Calculation of band gap and effective hole mass for crystals that contain oxygen

The band gap and effective hole mass of 6 crystals that contain oxygen have been calculated with PBE, using SIESTA. The results are collected in the following table.

| crystal | structure | band gap (eV) | hole mass (mₑ) |
|---|---|---|---|
| Rb2MoO4 | C2/m | 4.3 | 4.1 |
| NaYC2O6 | C2 | 4.6 | 3.7 |
| NaLiTa2O6 | R32 | 2.9 | 2.3 |
| MgAl2O4 | R3m | 4.3 | 2.0 |
| Ca2ZrTiO6 | P4/mmm | 1.6 | 1.5 |
| InPO3 | R32 | 1.0 | 1.1 |

Where the effective hole mass is larger, the band gap is mostly larger too. One exception is given by Rb2MoO4, whose effective hole mass (4.1 mₑ) is larger than that of NaYC2O6 (3.7 mₑ) while its band gap (4.3 eV) is smaller than that of NaYC2O6 (4.6 eV). The smallest band gap was calculated for InPO3 and the largest for NaYC2O6, with values of 1.0 eV and 4.6 eV respectively.